The following table contains calculated c-axis thermal expansion coefficient at 300 K, elastic constant C12, elastic constant C44 and mean nearest-neighbour distance for 9 crystals of space group R-3m. The calculations were done with PET-OMAD-S in UPET 0.3.1.

| crystal | c-axis thermal expansion coefficient at 300 K (×10⁻⁶/K) | C12 (GPa) | C44 (GPa) | mean nearest-neighbour distance (Å) |
|---|---|---|---|---|
| ZrHfN2 | 1.0 | 139 | 192.1 | 2.2468 |
| YSc2InN4 | 9.8 | 102 | 100.6 | 2.2823 |
| LiAlO2 | 12.5 | 82 | 50.5 | 1.9614 |
| NaTlO2 | 32.8 | 70 | 31.0 | 2.3451 |
| Ni3Pb2S2 | 56.9 | 55 | 34.0 | 2.3361 |
| InTlS2 | 37.1 | 38 | 26.2 | 2.7684 |
| RbYS2 | 22.5 | 24 | 26.8 | 2.8758 |
| KYSe2 | 6.4 | 20 | 24.9 | 2.9585 |
| Li3Al2 | 30.8 | 18 | 26.8 | 2.7124 |

There is a general tendency for the elastic constant C44 to be lower when the mean nearest-neighbour distance is larger. For ZrHfN2 and LiAlO2, the trend is reversed: ZrHfN2 has the larger mean nearest-neighbour distance of the two (2.2468 Å and 1.9614 Å), but the elastic constant C44 of ZrHfN2 (192.1 GPa) is higher than that of LiAlO2 (50.5 GPa). The mean nearest-neighbour distance ranges from 1.9614 Å for LiAlO2 to 2.9585 Å for KYSe2.